A survey of crystals that contain selenium: computed Young's modulus and maximum zone-centre phonon frequency without LO shift

The table below collects the Young's modulus and maximum zone-centre phonon frequency without LO shift of 16 crystals that contain selenium, all of which were calculated at the PBE level with VASP.

```
crystal,structure,Young's modulus (GPa),"max. phonon at Γ, no LO shift (cm⁻¹)"
LiPSe2,Cc,33,385.64
Mg3ZnSe4,Cm,47,310.13
MgZnCd2Se4,I-4,47,275.77
Sc2SeO2,I4/mmm,75,582.95
ZnSe,zinc blende,70,194.15
Zn3TeSeS,P3m1,68,292.69
Zn4TeSe2S,I-4,69,268.88
Na3SbSe4,I-43m,16,242.39
Rb2K2Se3S3,Cm,18,431.99
Ba4TeSe3,Pm-3m,50,125.66
AgSe3,Im-3m,77,155.37
ZnCdSe2,Pmc2_1,51,202.05
CsSe2O6,Fd-3m,197,507.52
Cd5Se4S,R3m,41,261.18
AlAgSeS,I2_12_12_1,50,406.21
CdSe,wurtzite,40,173.86
```

Knowing the maximum zone-centre phonon frequency without LO shift of a crystal in this set says little about its Young's modulus, since the two vary without any evident pattern.